Calculated minimum direct gaps of crystals of three elements

The table lists the minimum direct gaps of 14 crystals of three elements, calculated with PBE in CP2K 2026.2. No calculation is needed for the mean atomic mass, which is determined by the formula.

```
crystal             minimum direct gap (eV)  mean atomic mass (u)
Li6TeO6 (R-3)                         2.515                  20.4
LiAsF6 (R-3)                          4.616                  24.5
Si2GeC3 (P3m1)                        2.667                  27.5
SnS2O6 (Pa-3)                         1.682                  31.0
ZrTiO4 (P4/nbm)                       2.904                  33.8
Sc4InN5 (R-3m)                        1.415                  36.5
BaCO3 (R3m)                           4.567                  39.5
Y2AlN3 (P6_3mc)                       2.296                  41.1
Mg3Br4F2 (I4/mmm)                     3.134                  47.8
Zn2BrN (P3m1)                         0.188                  56.2
ScIn3C3 (P6_3/mmc)                    0.378                  60.8
ZrHf3S8 (C2/m)                        0.447                  73.6
Ag3BrCl2 (Immm)                       1.231                  79.1
Cd5Se3S2 (I-4m2)                      0.629                  86.3
```

There is a broad tendency for the mean atomic mass to fall as the minimum direct gap rises, with some exceptions. Mg3Br4F2 and SnS2O6 run against this trend. The minimum direct gap of Mg3Br4F2 is larger (3.134 eV versus 1.682 eV), while its mean atomic mass is higher (47.8 u versus 31.0 u). Likewise, BaCO3 has a larger minimum direct gap than Li6TeO6 (4.567 eV and 2.515 eV respectively), although its mean atomic mass, 39.5 u, is higher than the 20.4 u found for Li6TeO6. Crystals that contain sulfur, of which there are 3, have a mean minimum direct gap of 0.919 eV. The rest average 2.356 eV. The minimum direct gap ranges from 0.188 eV for Zn2BrN to 4.616 eV for LiAsF6.